### A survey of crystals of three elements: computed formation energy and mean nearest-neighbour distance

The table below collects the formation energy and mean nearest-neighbour distance of 10 crystals of three elements, all of which were calculated at the MACE-MPA-0 level with MACE.

```
crystal                  formation energy (eV/atom)  mean nearest-neighbour distance (Å)
YBO3 (cubic perovskite)                      -2.402                                1.896
ZrTa2C3 (C2/m)                               -0.777                                2.243
NiPtTe2 (P-3m1)                              -0.229                                2.727
Ta2Zn2O7 (Fd-3m)                             -2.325                                2.044
NaBiO2 (I4_1/amd)                            -1.483                                2.414
Co2NiS4 (spinel)                             -0.459                                2.199
TiAlNi6 (P4/mmm)                             -0.470                                2.525
Fe5Co2Ni3 (P4/mmm)                            0.000                                2.523
AlCuRh (Pmmm)                                 0.045                                2.442
CuPd2Sn (Pmmm)                               -0.349                                2.773
```

At one end of the range of formation energies stands AlCuRh with 0.045 eV/atom, at the other YBO3 with -2.402 eV/atom. The data suggest that the formation energy is generally higher in crystals whose mean nearest-neighbour distance is larger. A counterexample is provided by CuPd2Sn, whose mean nearest-neighbour distance is larger than that of AlCuRh (2.773 Å against 2.442 Å) while its formation energy is lower (-0.349 eV/atom against 0.045 eV/atom). NaBiO2 and AlCuRh have nearly the same mean nearest-neighbour distance, 2.414 Å and 2.442 Å, but clearly different formation energies, -1.483 eV/atom and 0.045 eV/atom.